Using PBEsol as implemented in GPAW 26.7.0, we computed the minimum direct gaps of 6 crystals that contain barium. The table below summarizes these values. Unlike the other columns, the mean atomic mass comes from the formula rather than from the calculations.

| crystal | structure | mean atomic mass (u) | minimum direct gap (eV) |
|---|---|---|---|
| Ba4BiPO | I4mm | 115.04 | 0.4 |
| BaTiS4 | C2/c | 52.24 | 1.4 |
| BaCaTiO4 | I4mm | 41.32 | 2.0 |
| Ba2Sc4ZrTiO12 | Pm | 39.28 | 2.5 |
| BaCaHf2O6 | Pmm2 | 63.04 | 3.7 |
| BaGeP2O8 | C2/m | 33.33 | 4.5 |

The minimum direct gap ranges from 0.4 eV for Ba4BiPO up to 4.5 eV for BaGeP2O8. As a rule, though not without exceptions, a higher mean atomic mass goes along with a smaller minimum direct gap in this set. Compare BaCaHf2O6 with BaCaTiO4. The mean atomic mass is higher for BaCaHf2O6 (63.04 u against 41.32 u), but the minimum direct gap of BaCaHf2O6 is larger (3.7 eV against 2.0 eV).